## Band gap, mean nearest-neighbour distance and surface energy of films that contain indium

Calculations with PBEsol, run in the unnamed code, gave the band gap, mean nearest-neighbour distance and surface energy of 9 films that contain indium, which are listed in the table.

| crystal | crystal structure | film | band gap (eV) | mean nearest-neighbour distance (Å) | surface energy (J/m²) |
|---|---|---|---|---|---|
| In5Sn(10-10) | R32 | 4.9 Å | 0.00 | 3.0451 | 0.470 |
| ZrInAgTe3(010) | P2_1/m | 4.1 Å | 0.98 | 2.7532 | 0.335 |
| ScInSe2(11-20) | R3m | 3.8 Å | 1.69 | 2.6754 | 0.432 |
| Al2Ga3InSb6(10-10) | P31m | 6.6 Å | 0.49 | 2.6496 | 0.532 |
| Al2In3As5(11-20) | R3m | 8.4 Å | 1.08 | 2.5268 | 0.585 |
| In4Ni(110) | Ccce | 8.2 Å | 0.00 | 2.5076 | 0.735 |
| GaInAs2(11-20) | R3m | 10.4 Å | 0.73 | 2.4861 | 0.571 |
| In2Ge2O7(110) | C2/m | 10.5 Å | 1.69 | 1.8307 | 0.909 |
| InBSbN(11-20) | R3m | 7.2 Å | 0.00 | 1.8300 | 0.609 |

The highest surface energy in the table was found for In2Ge2O7(110) (0.909 J/m²), the lowest surface energy for ZrInAgTe3(010) (0.335 J/m²). The surface energy and the mean nearest-neighbour distance mostly ran in opposite directions: crystals with a higher surface energy generally showed a smaller mean nearest-neighbour distance. Against this tendency, In5Sn(10-10) had a higher surface energy than ZrInAgTe3(010) (0.470 J/m² against 0.335 J/m²) but a mean nearest-neighbour distance that was larger (3.0451 Å against 2.7532 Å).